### Effective hole mass, minimum direct gap and effective electron mass computed for a set of crystals of three elements

This table gives computed effective hole mass, minimum direct gap and effective electron mass for 7 crystals of three elements. The calculations used MS2 as implemented in VASP. Before computing these properties, we relaxed each structure with PBEsol. The mean atomic mass is not a computed result. It follows directly from the chemical formula.

| crystal | hole mass (mₑ) | minimum direct gap (eV) | electron mass (mₑ) | mean atomic mass (u) |
|---|---|---|---|---|
| LaY2N3 (P-3m1) | 0.45 | 0.5 | 0.16 | 60 |
| TaNb3N4 (Pmm2) | 0.20 | 0.8 | 0.47 | 64 |
| Y5GaN6 (P-6m2) | 0.33 | 1.2 | 0.35 | 50 |
| Ga3InP4 (R3m) | 0.28 | 1.5 | 0.16 | 56 |
| YInN2 (I4_1/amd) | 0.62 | 1.6 | 0.18 | 58 |
| Hf2SiN4 (Cc) | 2.10 | 2.6 | 1.28 | 63 |
| YTlBr4 (Cmmm) | 0.63 | 3.1 | 0.86 | 102 |

- Hf2SiN4 has the largest effective hole mass in the table, at 2.10 mₑ. TaNb3N4 has the smallest, at 0.20 mₑ.
- In most cases, the crystals with a larger minimum direct gap also have a larger effective hole mass.
- The trend does not hold for Ga3InP4 and LaY2N3. Ga3InP4 has a minimum direct gap of 1.5 eV, which is larger than the 0.5 eV of LaY2N3. Its effective hole mass of 0.28 mₑ is still smaller than the 0.45 mₑ of LaY2N3.